Here 14 crystals that contain antimony are listed with effective hole mass and band gap. These values were calculated in GPAW with LDA. The crystal structures had been relaxed beforehand with PBEsol. Mean atomic masses come from the chemical formula alone.

| crystal | hole mass (mₑ) | band gap (eV) | mean atomic mass (u) |
|---|---|---|---|
| PbSb2O6 (P-31m) | 0.67 | 1.864 | 61 |
| Ba2BiSbO6 (C2/m) | 0.83 | 1.701 | 70 |
| GeSb2O6 (P-31m) | 0.64 | 1.457 | 46 |
| Cs2AgSbCl6 (Fm-3m) | 0.36 | 1.056 | 71 |
| SnSb2O6 (P-31m) | 0.59 | 1.000 | 51 |
| NaCaSb (P4/nmm) | 1.80 | 0.907 | 62 |
| B4Sb2AsP (I-42m) | 0.24 | 0.694 | 49 |
| Al4SbAs2P (Pmm2) | 0.35 | 0.622 | 51 |
| CuSbS2 (Pnma) | 3.01 | 0.558 | 62 |
| Al12BiSb4AsP6 (Cm) | 0.22 | 0.421 | 53 |
| Co2SbAsSe2 (P2_1) | 0.45 | 0.394 | 79 |
| GaAlSb2 (P-4m2) | 0.08 | 0.376 | 85 |
| InAlSb2 (P-4m2) | 0.06 | 0.362 | 96 |
| Al3Sb2As (P3m1) | 0.16 | 0.317 | 67 |

Crystals with a larger effective hole mass mostly have a larger band gap as well. The rule has exceptions. Compare CuSbS2 with Cs2AgSbCl6. The effective hole mass of CuSbS2 is larger: 3.01 mₑ against 0.36 mₑ. The band gap of CuSbS2 is smaller: 0.558 eV against 1.056 eV. The comparison of NaCaSb with GeSb2O6 gives one more exception. The effective hole mass is 1.80 mₑ for NaCaSb and 0.64 mₑ for GeSb2O6, so NaCaSb has the larger value. The band gap is 0.907 eV for NaCaSb and 1.457 eV for GeSb2O6, which makes it smaller for NaCaSb. Crystals that contain aluminium number 5. Their effective hole mass averages 0.17 mₑ. The rest average 0.95 mₑ.